The table below lists the lattice parameter c, density, mean nearest-neighbour distance and minimum direct gap of 8 crystals of space group I-4m2 that contain arsenic. All values were calculated with rSCAN in GPAW 26.7.0.

```
crystal     c (Å)  density (g/cm³)  mean nearest-neighbour distance (Å)  minimum direct gap (eV)
AlB2As3     15.66            4.577                               2.1686                     0.94
Ga3AsP2     16.62            4.496                               2.3921                     1.73
AlGa2As2P   16.82            4.351                               2.4194                     1.78
AlGa2As3    17.00            4.726                               2.4573                     1.35
AlIn2As3    17.87            5.046                               2.5550                     0.76
Ga3Sb2As    17.89            5.462                               2.5723                     0.33
GaIn2As3    17.93            5.476                               2.5610                     0.18
Al2InSbAs2  17.96            4.563                               2.5443                     1.10
```

There is a general tendency for a larger lattice parameter c to go with a larger mean nearest-neighbour distance. Do not expect it to hold for every pair. There are exceptions, Al2InSbAs2 among them. Its lattice parameter c (17.96 Å) is larger than that of Ga3Sb2As (17.89 Å), while its mean nearest-neighbour distance (2.5443 Å) is smaller than that of Ga3Sb2As (2.5723 Å). Among these crystals, 3 contain indium. Their mean lattice parameter c is 17.92 Å, while the rest have a mean lattice parameter c of 16.80 Å.